The following table gives 7 crystals of space group Pm together with their density and volume per atom, as obtained from PBEsol calculations run in GPAW. The column with the mean atomic mass follows from the formula alone, not from the calculations.

| crystal | density (g/cm³) | mean atomic mass (u) | volume per atom (Å³) |
|---|---|---|---|
| Si3C3N8 | 3.321 | 16.6 | 8.3 |
| ZrSi3Ge2N8 | 4.202 | 30.9 | 12.2 |
| AlIn3As2P2 | 4.800 | 72.9 | 25.2 |
| ZnHg3TeSe2S | 7.386 | 123.1 | 27.7 |
| Hf2NiPtSi4 | 10.245 | 90.4 | 14.6 |
| PdPtIr2Si2Ge2 | 12.258 | 110.9 | 15.0 |
| PtIr3Ge4 | 14.166 | 132.8 | 15.6 |

Crystals with a higher mean atomic mass tend to have a larger volume per atom as well, although the trend is not strict. Not every pair follows this pattern. Compare PdPtIr2Si2Ge2 and AlIn3As2P2: PdPtIr2Si2Ge2 has the higher mean atomic mass, 110.9 u to 72.9 u, and still its volume per atom, 15.0 Å³, is smaller than the 25.2 Å³ of AlIn3As2P2.

The volume per atom ranges from 8.3 Å³ for Si3C3N8 up to 27.7 Å³ for ZnHg3TeSe2S. The 4 crystals that contain silicon have a mean volume per atom of 12.5 Å³, while the rest average 22.8 Å³.